# Calculated electron affinity, band gap, surface energy and ionisation energy of films that contain oxygen

This table contains 12 films that contain oxygen. Their electron affinity, band gap, surface energy and ionisation energy were computed in the unnamed code with HSE06.

| crystal | crystal structure | film | electron affinity (eV) | band gap (eV) | surface energy (J/m²) | ionisation energy (eV) |
|---|---|---|---|---|---|---|
| BaMoO4(001) | I4_1/a | 6.3 Å | 2.19 | 5.66 | 0.3 | 7.85 |
| TeO2(100) | P2_12_12_1 | 6.4 Å | 3.47 | 3.76 | 0.5 | 7.24 |
| Sr3SiO(100) | Pnma | 14.1 Å | 1.49 | 0.42 | 0.6 | 1.91 |
| ZnMoO4(001) | P2/c | 7.3 Å | 4.73 | 3.85 | 0.8 | 8.58 |
| LaTaO4(110) | Cmc2_1 | 11.4 Å | 1.07 | 5.60 | 0.9 | 6.66 |
| SrW2O6(010) | C2/m | 8.8 Å | 3.74 | 2.91 | 0.9 | 6.65 |
| Sr2TiO4(100) | I4/mmm | 7.7 Å | 1.06 | 3.73 | 1.0 | 4.79 |
| NbGaO4(001) | P2/c | 4.9 Å | 3.81 | 4.31 | 1.1 | 8.12 |
| HfO2(101) | P4_2/nmc | 5.8 Å | 1.72 | 5.85 | 1.1 | 7.56 |
| Li2O(311) | antifluorite | 18.0 Å | 1.17 | 3.96 | 1.6 | 5.13 |
| BeO(101) | P4_2/mnm | 4.6 Å | 1.40 | 6.92 | 1.6 | 8.32 |
| MoO2(311) | fluorite | 8.9 Å | 3.52 | 1.91 | 2.1 | 5.43 |

Crystals with a larger band gap tend to have a higher ionisation energy as well. Against the trend, a larger band gap is found for HfO2(101) than for ZnMoO4(001) (5.85 eV and 3.85 eV), whereas the ionisation energy of HfO2(101) is lower: 7.56 eV, compared with 8.58 eV.